The table covers 13 point defects in crystals that contain zinc. Their maximum shift of a host atom and gap between filled and empty levels were not measured but calculated, using PBEsol as implemented in the unnamed plane-wave code.

```
crystal     crystal structure                                                                        defect  max. shift of a host atom (Å)  gap between filled and empty levels (eV)
ZnSnAsP                    Cc                                                   P vacancy, cell of 31 atoms                            0.5                                      0.00
Zn2InCuSe4              I-42m                                                  Zn vacancy, cell of 31 atoms                            0.2                                      0.00
Zn2Cd5Se6S                R3m                                    Cd vacancy (site 5 of 5), cell of 41 atoms                            0.3                                      0.00
Mg2Zn3CdO6                 R3                                             Mg interstitial, cell of 25 atoms                            2.1                                      0.00
ZnTe              zinc blende                                              H interstitial, cell of 33 atoms                            1.0                                      0.00
MgZn2Te3                 Imm2                                                  Mg vacancy, cell of 29 atoms                            0.3                                      0.00
Mg2ZnCdO4                P3m1                                                  Cd vacancy, cell of 31 atoms                            0.5                                      0.02
ZnGeO3                    R-3                                           Zn-on-Ge antisite, cell of 40 atoms                            0.1                                      0.20
Zn2CdHgS4                  Cm  Hg-on-Cd antisite, +1% biaxial strain in the (10-10) plane, cell of 32 atoms                            0.0                                      0.57
ZnCd3S4                 P-42m    Zn interstitial, −0.5% biaxial strain in the (001) plane, cell of 33 atoms                            0.2                                      0.93
MgZnO2                     Cm                                     O vacancy (site 3 of 8), cell of 31 atoms                            0.2                                      1.48
Mg3Zn2O5               I4/mmm                             Zn-on-Mg antisite (site 2 of 2), cell of 50 atoms                            0.0                                      2.08
MgZnSi2N4                  Pc                                           Zn-on-Mg antisite, cell of 32 atoms                            0.0                                      3.41
```

The mean gap between filled and empty levels was 1.17 eV for the 6 crystals that contain magnesium and 0.24 eV for the rest. In most pairs of crystals, the one with the larger gap between filled and empty levels had the smaller maximum shift of a host atom. The Cd vacancy in Mg2ZnCdO4 and the Zn vacancy in Zn2InCuSe4 did not fit this. The gap between filled and empty levels of the Cd vacancy in Mg2ZnCdO4 was larger (0.02 eV against 0.00 eV), but its maximum shift of a host atom, 0.5 Å, was larger than the 0.2 Å of the Zn vacancy in Zn2InCuSe4.